## Computed elastic constant C13, elastic constant C11 and volume per atom for crystals of space group P6_3/mcm

MACE-MPA-0 calculations performed in MACE provide the elastic constant C13, elastic constant C11 and volume per atom of the 11 crystals of space group P6_3/mcm collected here. The mean atomic mass is included for reference. It is derived from the formula rather than from the calculations.

| crystal | C13 (GPa) | mean atomic mass (u) | C11 (GPa) | volume per atom (Å³) |
|---|---|---|---|---|
| Sc5FeSb3 | 29.84 | 71.77 | 133.13 | 21.473 |
| Li2CS3 | 15.49 | 20.35 | 86.04 | 15.971 |
| Ta3SnSe6 | 32.08 | 113.54 | 123.35 | 24.234 |
| Zr5Bi3Sb | 60.12 | 133.87 | 172.42 | 23.363 |
| Zr3Ta2Si3 | 72.06 | 89.98 | 313.47 | 17.793 |
| Ta3SnTe6 | 20.67 | 142.72 | 84.47 | 29.646 |
| Nb3W2Si3 | 120.59 | 91.33 | 388.80 | 15.612 |
| Ca6GaN5 | 29.26 | 31.69 | 143.98 | 17.514 |
| Sc5PtSb3 | 41.04 | 87.24 | 143.81 | 21.746 |
| Ba3P | 2.38 | 110.74 | 10.98 | 55.901 |
| Ba3C | 0.56 | 106.00 | 19.45 | 45.818 |

Elastic constant C11 and elastic constant C13 are positively correlated in this set: crystals whose elastic constant C11 is higher mostly have a higher elastic constant C13. Ca6GaN5 and Ta3SnSe6 run counter to this tendency. With 143.98 GPa, Ca6GaN5 has a higher elastic constant C11 than Ta3SnSe6 with 123.35 GPa, but a lower elastic constant C13: 29.26 GPa compared with 32.08 GPa. The highest elastic constant C13 in the table belongs to Nb3W2Si3 (120.59 GPa), the lowest elastic constant C13 to Ba3C (0.56 GPa).